This table holds the elastic constant C13, minimum optical phonon frequency and elastic constant C33 of 7 crystals that contain germanium, calculated with PBEsol in the unnamed code. The mean atomic mass needs no calculation beyond the formula itself.

```
crystal     structure  C13 (GPa)  min. optical phonon at Γ (cm⁻¹)  C33 (GPa)  mean atomic mass (u)
SrGeSn          P-6m2         14                               36      53.77                 92.99
MgGeSe3           R-3         39                               70      88.53                 66.77
Li4MgHg2Ge        R3m         16                               47      97.13                 65.73
Zn2SiGeAs4        I-4         53                               69     108.38                 66.40
Hf2SiGeSe2      P-4m2         85                               92     177.56                102.61
ZrNiGe2        P4/nmm        100                              100     191.65                 73.79
V2Ru3Ge2          R3m        163                              129     351.74                 78.62
```

On the whole, the elastic constant C13 is higher where the minimum optical phonon frequency is higher. One pair that does not fit is MgGeSe3 (minimum optical phonon frequency 70 cm⁻¹, elastic constant C13 39 GPa) and Zn2SiGeAs4 (minimum optical phonon frequency 69 cm⁻¹, elastic constant C13 53 GPa). The minimum optical phonon frequency of MgGeSe3 is higher, and still its elastic constant C13 is lower. The elastic constant C13 ranges from 14 GPa for SrGeSn to 163 GPa for V2Ru3Ge2.